### Crystals of space group P4/nmm that contain fluorine: density, lattice parameter a and formation energy from calculation

The values in the table are the density, lattice parameter a and formation energy of 8 crystals of space group P4/nmm that contain fluorine, each calculated with PET-MAD-S 1.6+D3(BJ) in UPET 0.3.1.

```
crystal  density (g/cm³)  a (Å)  formation energy (eV/atom)
CaGeF4               4.0  4.048                     -3.1695
BaSrF4               4.7  4.211                     -4.2726
CaBiS2F              5.2  3.925                     -2.0581
SrBiS2F              5.6  4.021                     -2.0992
BaBiS2F              5.8  4.136                     -2.0738
CaPbF4               5.9  4.365                     -3.2508
SrPbF4               6.4  4.451                     -3.3394
BaAuTeF              8.4  4.619                     -2.0993
```

- Crystals with a larger lattice parameter a mostly had a higher density as well.
- One exception was CaGeF4 compared with CaBiS2F. Its lattice parameter a was larger, at 4.048 Å versus 3.925 Å, but its density, at 4.0 g/cm³, was lower than the 5.2 g/cm³ of CaBiS2F.
- Along the series CaBiS2F 5.2 g/cm³, SrBiS2F 5.6 g/cm³, BaBiS2F 5.8 g/cm³, in which one element moved down a group of the periodic table, the density rose at every step.
- For the 3 crystals that contain calcium, the average density was 5.0 g/cm³. The remaining crystals averaged 6.2 g/cm³.
- No crystal in the table exceeded the density of BaAuTeF, which came to 8.4 g/cm³, and none fell below the 4.0 g/cm³ of CaGeF4.